# Effective hole mass and formation energy of crystals of three elements

Calculated values of effective hole mass and formation energy are given for 13 crystals of three elements. All calculations were carried out in Quantum ESPRESSO at the WC level.

```
crystal           structure  hole mass (mₑ)  formation energy (eV/atom)
AgPO3                   R3m            2.84                     −1.1894
YAsO4              I4_1/amd            2.80                     −2.3799
AgNO3                   R3m            2.09                     −0.2451
BaTiO3     cubic perovskite            1.13                     −3.2132
TaFeSb         half-Heusler            0.93                     −0.3294
LiTaTe2            P6_3/mmc            0.89                     −0.5730
LiTeH                Pmc2_1            0.57                     −0.3770
GeSnS4                  I-4            0.56                     −0.3213
PbTiO3     cubic perovskite            0.41                     −2.3740
TiSnO3     cubic perovskite            0.34                     −2.2885
InAgI2               I4/mcm            0.32                     −0.4427
Na2Zn3Te4             P-43m            0.24                     −0.3886
CaMg2Sb2              P-3m1            0.21                     −0.7450
```

From these values, no systematic dependence of the formation energy on the effective hole mass can be identified. Of the crystals listed, 6 contain oxygen. Their mean effective hole mass is 1.60 mₑ, against 0.53 mₑ for the remaining entries. The largest effective hole mass in the table is found for AgPO3 (2.84 mₑ), the smallest for CaMg2Sb2 (0.21 mₑ).